## Maximum atomic spin moment and shear modulus for a set of crystals that contain chromium

Here are the maximum atomic spin moment and shear modulus I calculated for 16 crystals that contain chromium, using r2SCAN as implemented in the unnamed code.

```
crystal               max. spin moment of an atom (μB)  shear modulus (GPa)
CrPd4 (I4/m)                                     3.494                45.60
VCrB4 (Pmma)                                     2.100               226.17
CrPdPt3 (Cm)                                     3.284                67.26
Cr2Pd3Pt3 (Fmmm)                                 3.279                78.55
Rb3Cr2Cl9 (P6_3/mmc)                             2.648                 7.47
CrMoC2 (P4/mmm)                                  2.089               179.00
Cr2Pd3Pt5 (Pm)                                   3.327                63.48
TiCrSiC3 (P3m1)                                  1.857                44.43
Li3CrS4 (P-43m)                                  1.062                 5.79
CrN (I4/mmm)                                     2.307               192.73
ZnCr2O4 (I4_1/amd)                               2.406                77.58
CrPt4 (I4/m)                                     3.221                70.76
TaCrC2 (P4/mmm)                                  2.286               202.07
CrBiO3 (R32)                                     2.469                44.63
CsCrS2 (R-3m)                                    2.884                36.36
Cr2Pd5Pt (I4/mmm)                                3.398                64.84
```

The largest maximum atomic spin moment belongs to CrPd4 and the smallest maximum atomic spin moment belongs to Li3CrS4, with values of 3.494 μB and 1.062 μB. I looked for a link between the shear modulus and the maximum atomic spin moment, but within this table there is none that stands out. The 5 crystals that contain palladium have a mean maximum atomic spin moment of 3.356 μB, while the others average 2.303 μB.